## Calculated values of maximum atomic spin moments for crystals that contain cobalt

Using VASP with r2SCAN, the maximum atomic spin moments were calculated for 10 crystals that contain cobalt, and the table below presents them side by side. It should be kept in mind that the geometries come from a prior relaxation with PBE+U. The mean atomic mass requires no calculation of the crystal at all, since it follows from the formula.

```
crystal,structure,max. spin moment of an atom (μB),mean atomic mass (u)
Co6PtGe2O9,R-3m,2.61,46.55
Sr3CoMo2O9,Cmcm,2.45,43.85
RbCoRhF6,Imma,2.75,40.14
Co5SbO8,R-3m,2.68,38.89
CoNiF6,P4_2nm,1.79,28.95
Co2Si2O7,C2/c,3.04,26.00
LiCo2F7,C2/c,3.19,25.78
FeCoP2O8,P2_1/m,4.16,25.39
Ca2Al3CoO8,P2_1,2.98,24.86
CaCoBO4,Ccc2,2.86,24.83
```

Of all the crystals in the table, FeCoP2O8 has the largest maximum atomic spin moment, at 4.16 μB, whereas CoNiF6 has the smallest maximum atomic spin moment, at 1.79 μB. The table suggests that the mean atomic mass runs against the maximum atomic spin moment, so that a larger maximum atomic spin moment generally goes along with a lower mean atomic mass. A counterexample is provided by LiCo2F7, whose maximum atomic spin moment of 3.19 μB is larger than the 2.86 μB of CaCoBO4, while its mean atomic mass (25.78 u) is nevertheless higher than the 24.83 u of CaCoBO4.